### Calculated formation energy and volume per atom of crystals of two elements

Here we report calculated formation energy and volume per atom for 8 crystals of two elements. All values come from PBEsol calculations run in VASP.

```
crystal  structure  formation energy (eV/atom)  volume per atom (Å³)
CaTe     rock salt                       −1.65                31.253
ZrSb         P2_13                       −0.80                22.119
ZnPt     NiAs type                       −0.21                16.522
Ta2W3         Fmmm                       −0.04                16.390
TiPd5        F-43m                       −0.18                15.367
Mn3Sn       I4/mmm                        0.06                13.630
Mn3Ge     P6_3/mmc                       −0.10                11.498
MnCo2       I4/mcm                        0.29                10.763
```

The formation energy is highest for MnCo2 (0.29 eV/atom) and lowest for CaTe (−1.65 eV/atom). As a rule, though not a strict one, the volume per atom decreases as the formation energy increases. One exception is given by Ta2W3 and TiPd5: the formation energy is higher for Ta2W3 (−0.04 eV/atom) than for TiPd5 (−0.18 eV/atom), while the volume per atom is larger for Ta2W3 (16.390 Å³) than for TiPd5 (15.367 Å³). Splitting the table, we find a mean formation energy of 0.08 eV/atom for the 3 crystals that contain manganese and of −0.58 eV/atom for all others.